SevenNet calculations at the SevenNet-0 level gave the formation energy and mean nearest-neighbour distance of 13 crystals that contain vanadium shown in the table.

| crystal | formation energy (eV/atom) | mean nearest-neighbour distance (Å) |
|---|---|---|
| V3Ir (Pm-3n) | -0.473 | 2.4635 |
| V4AsC2Cl (P-6m2) | -0.470 | 2.2092 |
| NbVN2 (P4/mmm) | -0.911 | 2.1538 |
| HfV2N3 (P-3m1) | -1.260 | 2.1067 |
| V3Ga (Pm-3n) | -0.182 | 2.4648 |
| VFe2Sn (Heusler) | -0.056 | 2.5894 |
| VMnZnAl9 (P-6m2) | -0.139 | 2.6175 |
| Ta2VRu3Si3 (Amm2) | -0.647 | 2.4994 |
| V5Au (Cmmm) | -0.022 | 2.5168 |
| Zr3VC4 (Pm-3m) | -0.565 | 2.3113 |
| VCr5Si2 (P-4m2) | -0.473 | 2.3253 |
| VBe12 (I4/mmm) | -0.106 | 2.1435 |
| Zr3V (Fm-3m) | 0.202 | 2.9943 |

- Of all crystals in the table, Zr3V has the highest formation energy, at 0.202 eV/atom. HfV2N3 has the lowest, at -1.260 eV/atom.
- Crystals with a larger mean nearest-neighbour distance mostly also have a higher formation energy.
- The trend is broken by Ta2VRu3Si3 and VBe12. With 2.4994 Å, Ta2VRu3Si3 has a larger mean nearest-neighbour distance than VBe12 with 2.1435 Å, but the formation energy of Ta2VRu3Si3 (-0.647 eV/atom) is lower than that of VBe12 (-0.106 eV/atom).
- The mean nearest-neighbour distance of NbVN2 is 2.1538 Å and that of VBe12 is 2.1435 Å, almost equal. Their formation energies differ clearly, -0.911 eV/atom against -0.106 eV/atom.